# Calculated density of states near the Fermi level and volume per atom for crystals of space group P6_3/mmc

For 8 crystals of space group P6_3/mmc I calculated the density of states near the Fermi level and volume per atom with TM, using VASP 6.6.1, and collected the results below.

\begin{tabular}{lrr}
\hline
crystal & DOS within 0.2 eV of the Fermi level (states/eV per atom) & volume per atom (Å³) \\
\hline
TlCuO2 & 0.54 & 15.37 \\
ScTaN2 & 0.02 & 10.76 \\
BaZnSi & 0.32 & 26.01 \\
Cu & 0.31 & 11.35 \\
LuTaN2 & 0.02 & 11.54 \\
ScSb & 0.11 & 30.77 \\
Hf2InC & 0.25 & 17.25 \\
VCuO2 & 0.47 & 10.16 \\
\hline
\end{tabular}

Density of states near the Fermi level and volume per atom show no clear connection in this set of crystals.